# Table of band gap, electron affinity and ionisation energy: films with (11-20) faces

I used VASP with rSCAN to calculate the band gap, electron affinity and ionisation energy of the 7 films with (11-20) faces in this table. Structure relaxation was done earlier, with PBEsol.

\begin{tabular}{lrrrrr}
\hline
crystal & crystal structure & film & band gap (eV) & electron affinity (eV) & ionisation energy (eV) \\
\hline
MgPbSeS(11-20) & R3m & 8.0 Å & 2.129 & 3.184 & 5.31 \\
Ge2SnSe3(11-20) & P3m1 & 8.0 Å & 0.882 & 4.067 & 4.95 \\
B2SbAs(11-20) & R3m & 3.5 Å & 1.265 & 4.109 & 5.37 \\
Ge2SnTe2Se(11-20) & P3m1 & 6.3 Å & 0.486 & 4.287 & 4.77 \\
BiSb(11-20) & R3m & 13.3 Å & 0.320 & 4.297 & 4.62 \\
CdHgSeS(11-20) & – & 8 Å, Se at the surface & 1.651 & 4.394 & 6.05 \\
In2CS(11-20) & P3m1 & 5.7 Å & 0.398 & 4.509 & 4.91 \\
\hline
\end{tabular}

As a rule in this table, a larger band gap goes together with a higher ionisation energy. I note MgPbSeS(11-20) against B2SbAs(11-20) as an exception: the band gap is 2.129 eV vs. 1.265 eV, so the band gap of MgPbSeS(11-20) is larger, while its ionisation energy, 5.31 eV, is lower than the 5.37 eV I get for B2SbAs(11-20). The band gap ranges from 0.320 eV for BiSb(11-20) to 2.129 eV for MgPbSeS(11-20).